Sheets that contain sulfur, calculated minimum direct gap and energy above the bulk

The minimum direct gap and energy above the bulk of 9 sheets that contain sulfur were calculated with rev-vdW-DF2 in VASP 6.6.1 and are listed below.

```
crystal,form,minimum direct gap (eV),energy above the bulk (J/m²)
Ge5Sn3Se4S4,single layer,0.97,0.50
GeSnTeS,single layer,0.71,0.47
MoTeS,single layer,1.46,0.46
W2SeS3,3 layers,1.18,0.39
AlGe2SbS5,single layer,0.87,0.35
ZrSeS,single layer,1.22,0.33
CdSnSeS,single layer,0.99,0.31
GaS,2 layers,1.96,0.27
In6Se5S,single layer,1.62,0.26
```

GaS has the largest minimum direct gap in the table, 1.96 eV, and GeSnTeS the smallest, 0.71 eV. Minimum direct gap and energy above the bulk mostly run opposite: a larger minimum direct gap usually means a lower energy above the bulk.

MoTeS and CdSnSeS go against this. MoTeS has the larger minimum direct gap (1.46 eV against 0.99 eV), yet its energy above the bulk is higher: 0.46 J/m² against 0.31 J/m². The 3 crystals that contain germanium have a mean minimum direct gap of 0.85 eV, the others one of 1.41 eV.